## Elastic constant C33 and density for a set of crystals of space group P6/mmm

We report calculated elastic constant C33 and density for 9 crystals of space group P6/mmm. Calculations used PET-MAD-S 1.6 in UPET.

| crystal | C33 (GPa) | density (g/cm³) |
|---|---|---|
| LiZnC12 | 28.79 | 2.1 |
| YH2Cl | 253.91 | 3.1 |
| Li2La | 42.18 | 3.2 |
| NbGa2 | 251.15 | 8.1 |
| Nb | 347.11 | 8.4 |
| Nb4Cu3 | 315.71 | 8.7 |
| La2Al3Ga3Pt4 | 232.91 | 10.1 |
| Ta4Al3 | 408.09 | 11.6 |
| Cu3W4 | 489.90 | 15.8 |

The elastic constant C33 of Cu3W4, 489.90 GPa, is the maximum of the set. The minimum, 28.79 GPa, belongs to LiZnC12. Crystals with a higher density tend to have a higher elastic constant C33. Compared with YH2Cl, La2Al3Ga3Pt4 has a higher density (10.1 g/cm³ against 3.1 g/cm³), while its elastic constant C33 is lower (232.91 GPa against 253.91 GPa).